Each row holds one of 15 crystals of space group R3, with its minimum direct gap, shear modulus, transverse speed of sound and elastic constant C44 as calculated by r2SCAN in the unnamed plane-wave code.

```
crystal     minimum direct gap (eV)  shear modulus (GPa)  transverse speed of sound (km/s)  C44 (GPa)
Cd6Se5S                         1.2                   15                             1.677      13.16
Mg6Se5S                         3.4                   18                             2.406      16.54
Zn6Se5S                         2.0                   30                             2.437      25.41
La4Y2O9                         4.5                   37                             2.443      64.99
MgHf2ZnO6                       5.2                   66                             2.900      53.21
LaSc2AlO6                       4.9                   72                             3.845      61.31
LuScAlBiO6                      3.0                   74                             3.132      72.67
MgZnGe2O6                       3.9                   89                             3.971      61.71
ScGa5N6                         2.6                   90                             4.008      86.50
YAlGaInO6                       3.6                   90                             3.822      84.80
ScGa3O6                         4.3                   92                             4.008      83.90
Mg2SiSnO6                       4.5                  103                             4.601      85.60
MgHfAl2O6                       5.9                  110                             4.264     105.14
HfZn2SiO6                       4.2                  112                             3.942     113.33
Mg2SiGeO6                       5.8                  120                             5.205      98.98
```

The table's highest elastic constant C44 belongs to HfZn2SiO6 (113.33 GPa), its lowest to Cd6Se5S (13.16 GPa). The data show a tendency for the elastic constant C44 to follow the shear modulus, so crystals with a higher shear modulus mostly show a higher elastic constant C44. LaSc2AlO6 breaks the pattern relative to La4Y2O9. Its shear modulus is higher (72 GPa against 37 GPa), while its elastic constant C44 is lower (61.31 GPa against 64.99 GPa).